**Calculated Drude plasma energy, product of resistivity and mean free path and volume per atom for crystals that contain palladium**

This table gives calculated values of the Drude plasma energy, product of resistivity and mean free path and volume per atom for 8 crystals that contain palladium, obtained with PBE in VASP.

\begin{tabular}{lrrrr}
\hline
crystal & structure & Drude plasma energy (eV) & resistivity × mean free path (×10⁻¹⁶ Ω m²) & volume per atom (Å³) \\
\hline
SrPd2As2 & I4/mmm & 4.823 & 14.4 & 20.4 \\
LaPd2Si2 & I4/mmm & 5.020 & 12.2 & 18.5 \\
AgPd & Pmmm & 4.919 & 11.1 & 16.5 \\
Au3Pd & Cu3Au type & 6.950 & 9.9 & 17.2 \\
MnNiPdPt & Pmmm & 5.511 & 8.7 & 13.9 \\
CoNiPd2 & Pmm2 & 5.797 & 7.7 & 13.3 \\
CuPd3 & Cu3Au type & 6.535 & 6.2 & 14.5 \\
PdRh & Pmmn & 5.540 & 5.6 & 14.7 \\
\hline
\end{tabular}

Crystals with a larger product of resistivity and mean free path tend to have a larger volume per atom. MnNiPdPt and PdRh run against this tendency. Although the product of resistivity and mean free path of MnNiPdPt is larger, 8.7 ×10⁻¹⁶ Ω m² as against 5.6 ×10⁻¹⁶ Ω m², its volume per atom (13.9 Å³) is smaller than that of PdRh (14.7 Å³). The volume per atom is largest for SrPd2As2 (20.4 Å³) and smallest for CoNiPd2 (13.3 Å³).

Since PBE usually overestimates volumes slightly, the densities obtained with it are slightly too low.